**Computed longitudinal speed of sound, elastic constant C13 and formation energy across crystals that contain magnesium**

The following table gathers 11 crystals that contain magnesium, together with their longitudinal speed of sound, elastic constant C13 and formation energy as calculated at the PET-OMat-S+D3(BJ) level in UPET.

```
crystal	structure	longitudinal speed of sound (km/s)	C13 (GPa)	formation energy (eV/atom)
Mg2AsI	R3m	3.346	8.38	-0.647
MgZn2Cd3S6	P3m1	4.633	43.74	-0.859
RbMgSb	P4/nmm	3.265	14.09	-0.570
MgZn2Cd2Te5	R3m	3.393	28.54	-0.439
MgZnCd3Te5	R3m	3.250	27.82	-0.439
CsRbMgSe2	P-4m2	3.161	17.43	-0.829
Mg3Te2Se	P3m1	3.886	27.39	-0.925
MgZnCd2Te4	P3m1	3.318	26.59	-0.461
Mg3Bi2	P-3m1	3.290	28.31	-0.165
CaMg2S3	P-3m1	7.218	43.84	-1.826
Mg4Te2SeS	P-42m	4.305	39.35	-1.056
```

There is a general tendency in the table for the longitudinal speed of sound to increase as the elastic constant C13 increases. You can see an exception in MgZnCd3Te5 and Mg2AsI: MgZnCd3Te5 has the higher elastic constant C13 of the two, 27.82 GPa compared with 8.38 GPa, and still its longitudinal speed of sound (3.250 km/s) is lower than that of Mg2AsI (3.346 km/s).